The values below were calculated, not measured. They cover shear modulus, Poisson's ratio, elastic constant C12 and maximum zone-centre phonon frequency without LO shift for 19 crystals that contain molybdenum and were obtained with PET-OMat-S in UPET.

| crystal | shear modulus (GPa) | Poisson's ratio | C12 (GPa) | max. phonon at Γ, no LO shift (cm⁻¹) |
|---|---|---|---|---|
| TiMoHN (R3m) | 118.39 | 0.2935 | 131.04 | 944 |
| AlMoN2 (P3m1) | 72.58 | 0.3454 | 194.16 | 868 |
| HfMo2CN2 (P3m1) | 86.52 | 0.3595 | 178.37 | 660 |
| TaMoC2 (P-3m1) | 169.68 | 0.2588 | 119.69 | 641 |
| TaAlMoC (P6_3mc) | 100.94 | 0.2607 | 81.29 | 633 |
| GaMo2C (R3m) | 92.74 | 0.2833 | 102.80 | 593 |
| HfMo2N3 (P-3m1) | 97.84 | 0.3490 | 212.85 | 583 |
| RuMoN2 (P6_3/mmc) | 114.24 | 0.3230 | 216.17 | 554 |
| TlMo3N (Pm-3m) | 103.69 | 0.2979 | 130.93 | 503 |
| Cr4MoAs4C (P3m1) | 96.97 | 0.2538 | 79.92 | 500 |
| TiTaMoP3 (P3m1) | 109.23 | 0.2396 | 94.44 | 413 |
| Al10WMo (P312) | 100.78 | 0.2142 | 73.86 | 392 |
| ScMnCoMo (P4mm) | 65.90 | 0.2945 | 81.80 | 308 |
| AlCu2Mo (P4/mmm) | 73.05 | 0.3062 | 121.57 | 297 |
| TiMo3 (P4/mmm) | 49.48 | 0.3906 | 202.17 | 288 |
| Ti3Cu2Mo (P4/mmm) | 38.43 | 0.3675 | 122.46 | 271 |
| NbMo2 (P4/mmm) | 80.88 | 0.3394 | 147.46 | 252 |
| TiMoSe2 (P-3m1) | 68.18 | 0.2787 | 72.19 | 239 |
| NbMo2 (P-3m1) | 82.12 | 0.3378 | 167.57 | 230 |

In most pairs of crystals, the one with the higher Poisson's ratio also had the higher elastic constant C12. The comparison of Ti3Cu2Mo with RuMoN2 ran the other way. With 0.3675 against 0.3230, Ti3Cu2Mo had the higher Poisson's ratio, yet its elastic constant C12 of 122.46 GPa was lower than the 216.17 GPa of RuMoN2.